The change in volume per atom and distance to the site's neighbours of 11 aluminium-doped crystals are given in the table below. None of these values is measured: each was calculated with PBE in the unnamed code.

<table>
<tr><th>crystal</th><th>crystal structure</th><th>defect</th><th>change in volume (%)</th><th>mean distance to neighbours (Å)</th></tr>
<tr><td>ZrTiPb2O6</td><td>P4mm</td><td>Al-doped, cell of 30 atoms</td><td>-0.06</td><td>1.82</td></tr>
<tr><td>HfTiPb2O6</td><td>P4mm</td><td>Al-doped, cell of 40 atoms</td><td>0.21</td><td>1.83</td></tr>
<tr><td>SiGe3O8</td><td>P2/m</td><td>Al-doped, cell of 48 atoms</td><td>0.94</td><td>1.91</td></tr>
<tr><td>ZnSnO3</td><td>R3c</td><td>Al-doped, cell of 40 atoms</td><td>-2.20</td><td>1.98</td></tr>
<tr><td>Si4SnC5</td><td>R3m</td><td>Al-doped, cell of 40 atoms</td><td>0.37</td><td>2.00</td></tr>
<tr><td>SiGe</td><td>P1</td><td>Al-doped, cell of 48 atoms</td><td>0.45</td><td>2.45</td></tr>
<tr><td>Ge2Sn3C</td><td>P3m1</td><td>Al-doped, cell of 24 atoms</td><td>-2.50</td><td>2.46</td></tr>
<tr><td>Si4GeSn</td><td>P3m1</td><td>Al-doped, cell of 24 atoms</td><td>0.81</td><td>2.46</td></tr>
<tr><td>Si7Ge8Sn</td><td>Cm</td><td>Al-doped, cell of 32 atoms</td><td>0.59</td><td>2.48</td></tr>
<tr><td>Si3Ge10Sn3</td><td>Imm2</td><td>Al-doped, cell of 32 atoms</td><td>-1.54</td><td>2.50</td></tr>
<tr><td>Si2Ge3Sn</td><td>Cm</td><td>Al-doped, cell of 36 atoms</td><td>0.08</td><td>2.51</td></tr>
</table>

The change in volume per atom is largest for Al-doped SiGe3O8, at 0.94 %, and smallest for Al-doped Ge2Sn3C, at -2.50 %. For these crystals, the distance to the site's neighbours and the change in volume per atom seem to vary independently of each other. The 7 crystals that contain silicon have a mean change in volume per atom of 0.24 %, whereas the others have a mean of -1.14 %.